## Table of mean nearest-neighbour distance and formation energy, crystals of space group Cmc2_1

12 crystals of space group Cmc2_1 are listed below with their mean nearest-neighbour distance and formation energy. All values were calculated with MACE-MPA-0 in MACE.

| crystal | mean nearest-neighbour distance (Å) | formation energy (eV/atom) |
|---|---|---|
| Ga3Sb2As | 2.5597 | -0.2074 |
| Mg3Se2S | 2.5178 | -1.3139 |
| Ga3P2N | 2.1157 | -0.3223 |
| MgHg2O3 | 2.0817 | -1.1308 |
| MgCd2O3 | 2.0694 | -1.6784 |
| Mg3Sn2O7 | 2.0442 | -2.2829 |
| MgZn2O3 | 1.9944 | -1.9705 |
| K2SiO3 | 1.9935 | -2.4459 |
| Na2GeO3 | 1.9470 | -1.9294 |
| Mg3Ge2O7 | 1.9378 | -2.2958 |
| Na2SiO3 | 1.8622 | -2.4889 |
| TaAlO4 | 1.8506 | -2.8847 |

For Ga3Sb2As the formation energy is -0.2074 eV/atom, the highest formation energy listed. For TaAlO4 it is -2.8847 eV/atom, the lowest formation energy listed. Where the mean nearest-neighbour distance is larger, the formation energy is usually higher too. Compare Mg3Sn2O7 and Na2GeO3: mean nearest-neighbour distance 2.0442 Å against 1.9470 Å, formation energy -2.2829 eV/atom against -1.9294 eV/atom. Despite the larger mean nearest-neighbour distance, Mg3Sn2O7 has the lower formation energy. Along MgZn2O3 -1.9705 eV/atom, MgCd2O3 -1.6784 eV/atom, MgHg2O3 -1.1308 eV/atom, one element moves down its group and the formation energy grows each time.